### Electron mean free path at 300 K, phonon-limited resistivity at 300 K, transverse speed of sound and Poisson's ratio of crystals of space group Amm2

The electron mean free path at 300 K, phonon-limited resistivity at 300 K, transverse speed of sound and Poisson's ratio of 9 crystals of space group Amm2 follow. They were calculated with the unnamed plane-wave code, using PBEsol.

| crystal | electron mean free path at 300 K (nm) | resistivity from phonons at 300 K (μΩ cm) | transverse speed of sound (km/s) | Poisson's ratio |
|---|---|---|---|---|
| V2Si3Ge | 11 | 11.5 | 4.901 | 0.20 |
| TiNbAl4 | 10 | 16.7 | 4.456 | 0.22 |
| Ti3Nb3Si4 | 9 | 27.2 | 4.430 | 0.24 |
| W2Si3Ge | 32 | 14.7 | 4.216 | 0.17 |
| VWSi2Ge2 | 11 | 15.6 | 4.157 | 0.18 |
| TaWSi2Ge2 | 13 | 13.7 | 3.831 | 0.18 |
| TiTaAl4 | 9 | 16.5 | 3.805 | 0.23 |
| Ta2WN3 | 4 | 36.4 | 3.728 | 0.26 |
| Ti3W3Si4 | 3 | 63.9 | 3.671 | 0.25 |

- The highest Poisson's ratio belongs to Ta2WN3, at 0.26. The lowest Poisson's ratio belongs to W2Si3Ge, at 0.17.
- The electron mean free path at 300 K and the Poisson's ratio tend to move in opposite directions. A longer electron mean free path at 300 K usually comes with a lower Poisson's ratio.
- Compare Ta2WN3 and Ti3W3Si4. The electron mean free path at 300 K of Ta2WN3 is longer: 4 nm against 3 nm. But its Poisson's ratio is higher: 0.26 against 0.25.
- Of the crystals listed, 4 contain germanium. Mean Poisson's ratio: 0.18. Mean for the remainder: 0.24.